## Mean nearest-neighbour distance and density of crystals that contain tantalum

The table holds the mean nearest-neighbour distance and density of 8 crystals that contain tantalum. All values are my own calculations with MACE-MPA-0, run in MACE 0.3.16.

```
crystal,structure,mean nearest-neighbour distance (Å),density (g/cm³)
Ta3W,P4/mmm,2.8295,17.02
TaNb3Cr8,P3m1,2.5758,8.61
ZrTa2NbSi8,Amm2,2.5259,7.01
TaSbO,P2_1/c,2.2898,9.71
Ta2Nb2CN3,P3m1,2.1986,11.39
Ta4VN5,P-6m2,2.1938,13.32
HfTaO4,P2_1/c,2.0489,9.50
HfTa3O8,Pmmm,2.0274,9.64
```

As far as I can tell, the mean nearest-neighbour distance and the density vary independently in this table. The 3 crystals that contain niobium have a mean density of 9.00 g/cm³, the others one of 11.84 g/cm³.